Computed formation energy, volume per atom, Poisson's ratio and shear modulus for crystals of space group P-6

The formation energy, volume per atom, Poisson's ratio and shear modulus of 9 crystals of space group P-6 are given below. Each value is a calculated result. The calculations used SevenNet-0 in SevenNet 0.13.0. Some of these crystals exist only on paper. Whether all of them can be made is not shown by such calculations.

```
crystal      formation energy (eV/atom)  volume per atom (Å³)  Poisson's ratio  shear modulus (GPa)
Hf3Fe3GePb2                       -0.08                18.015           0.4406                12.60
LuSc7Te                           -0.29                24.976           0.3984                13.67
HfTaVN3                           -1.03                11.350           0.3964                54.84
Co3W3Si2Ge                        -0.32                13.075           0.3937                57.45
ZrTaVN3                           -1.01                11.431           0.3880                58.05
Hf3Ta2WN6                         -1.08                11.936           0.3872                61.44
TiTaVN3                           -1.06                10.765           0.3810                67.90
Ca3Ag3AsP2                        -0.76                20.741           0.3393                22.97
Fe6SiGeB                          -0.33                10.893           0.3390                61.39
```

Crystals with a higher shear modulus mostly have a lower Poisson's ratio. This is a tendency, not a strict rule. Compare ZrTaVN3 with Ca3Ag3AsP2. The shear modulus is higher for ZrTaVN3, at 58.05 GPa against 22.97 GPa. The Poisson's ratio of ZrTaVN3, 0.3880, is nevertheless higher than that of Ca3Ag3AsP2, 0.3393. Another exception follows from TiTaVN3 and Fe6SiGeB. For TiTaVN3, the shear modulus is 67.90 GPa. For Fe6SiGeB, it is 61.39 GPa. So TiTaVN3 has the higher shear modulus. The Poisson's ratio of TiTaVN3, however, is higher: 0.3810 against 0.3390. The highest Poisson's ratio belongs to Hf3Fe3GePb2, with 0.4406. The lowest belongs to Fe6SiGeB, with 0.3390.